For 15 copper-doped crystals, the maximum atomic spin moment and substitution energy were calculated with PBEsol, using VASP. The results are given in the following table.

<table>
<tr><th>crystal</th><th>crystal structure</th><th>defect</th><th>max. spin moment of an atom (μB)</th><th>substitution energy (eV)</th></tr>
<tr><td>MnFeNi5Pt</td><td>Immm</td><td>Cu-doped, cell of 32 atoms</td><td>3.231</td><td>0.63</td></tr>
<tr><td>FeAu7</td><td>I4/mmm</td><td>Cu-doped, cell of 32 atoms</td><td>3.078</td><td>-0.94</td></tr>
<tr><td>MnFe3Ni2Pt2</td><td>Pmmm</td><td>Cu-doped, cell of 32 atoms</td><td>2.973</td><td>0.87</td></tr>
<tr><td>FeCo</td><td>CsCl type</td><td>Cu-doped, cell of 32 atoms</td><td>2.694</td><td>0.66</td></tr>
<tr><td>Fe2Co3Ni3</td><td>P-4m2</td><td>Cu-doped, cell of 32 atoms</td><td>2.677</td><td>0.59</td></tr>
<tr><td>FeIr4</td><td>I4/m</td><td>Cu-doped, cell of 30 atoms</td><td>2.385</td><td>0.58</td></tr>
<tr><td>Fe2Ni</td><td>CdI2 type</td><td>Cu-doped, cell of 27 atoms</td><td>2.381</td><td>0.34</td></tr>
<tr><td>FeCoB</td><td>Fmmm</td><td>Cu-doped, cell of 36 atoms</td><td>1.813</td><td>0.94</td></tr>
<tr><td>Fe2B</td><td>I4/mcm</td><td>Cu-doped, cell of 24 atoms</td><td>1.795</td><td>1.07</td></tr>
<tr><td>CoRh</td><td>R-3m</td><td>Cu-doped, cell of 32 atoms</td><td>1.756</td><td>0.10</td></tr>
<tr><td>CeMgPd</td><td>P-62m</td><td>Cu-doped, cell of 27 atoms</td><td>0.622</td><td>1.45</td></tr>
<tr><td>ZnCdSiGeO6</td><td>R3</td><td>Cu-doped, cell of 40 atoms</td><td>0.606</td><td>1.80</td></tr>
<tr><td>ZnCdO2</td><td>P3m1</td><td>Cu-doped, −0.75% biaxial strain in the (0001) plane, cell of 36 atoms</td><td>0.575</td><td>2.56</td></tr>
<tr><td>Zn2CdO3</td><td>Imm2</td><td>Cu-doped, cell of 30 atoms</td><td>0.574</td><td>2.52</td></tr>
<tr><td>Sr3CrN3</td><td>P6_3/m</td><td>Cu-doped, cell of 28 atoms</td><td>0.060</td><td>2.90</td></tr>
</table>

- The substitution energy and the maximum atomic spin moment tended to move in opposite directions: where the substitution energy was higher, the maximum atomic spin moment was usually smaller.
- This did not hold for Cu-doped MnFe3Ni2Pt2 and Cu-doped CoRh. The substitution energy of Cu-doped MnFe3Ni2Pt2, 0.87 eV, exceeded that of Cu-doped CoRh, 0.10 eV, but the maximum atomic spin moment of Cu-doped MnFe3Ni2Pt2 was larger, at 2.973 μB against 1.756 μB.
- The tendency was also broken by Cu-doped MnFeNi5Pt, whose substitution energy of 0.63 eV was higher than the 0.34 eV of Cu-doped Fe2Ni, even though its maximum atomic spin moment was larger, at 3.231 μB compared with 2.381 μB for Cu-doped Fe2Ni.
- Among the crystals in the table, 9 contain iron. Their mean maximum atomic spin moment was 2.559 μB, while that of the others was 0.699 μB.